Using MACE 0.3.16 and the MACE-MPA-0 method, we computed the volume per atom and bulk modulus for 13 crystals of space group C2, and the table gathers them in one place.

```
crystal,volume per atom (Å³),bulk modulus (GPa)
YSc2Al2GaN6,10.855,193.5
LuYSc2Ta4O16,11.839,159.2
YTiTa2O8,11.981,88.9
LaScSi2O7,13.063,132.9
VZnAs,14.638,117.2
AuBiP2O7,14.843,60.2
Al2Ag2SO3,14.986,74.3
ZrWO5,15.051,171.2
Si3SeO8,15.085,24.2
Al2B3As5,17.331,83.3
Ga5Sb2AsN2,20.048,58.2
Al3In2As5,25.613,67.0
Ga3In2As5,26.080,56.0
```

Crystals with a larger volume per atom tend to have a lower bulk modulus. One exception is ZrWO5. Its volume per atom of 15.051 Å³ is larger than the 11.981 Å³ of YTiTa2O8, but its bulk modulus, at 171.2 GPa, is higher than that of YTiTa2O8, at 88.9 GPa. Another case of this kind involves Al2B3As5 and AuBiP2O7. With a larger volume per atom of 17.331 Å³ against 14.843 Å³ for AuBiP2O7, Al2B3As5 might be expected to follow the tendency, yet its bulk modulus of 83.3 GPa is higher than the 60.2 GPa found for AuBiP2O7.

It is worth keeping in mind that such calculations cannot tell whether every one of these crystals can be produced. Some of them are known only from theory.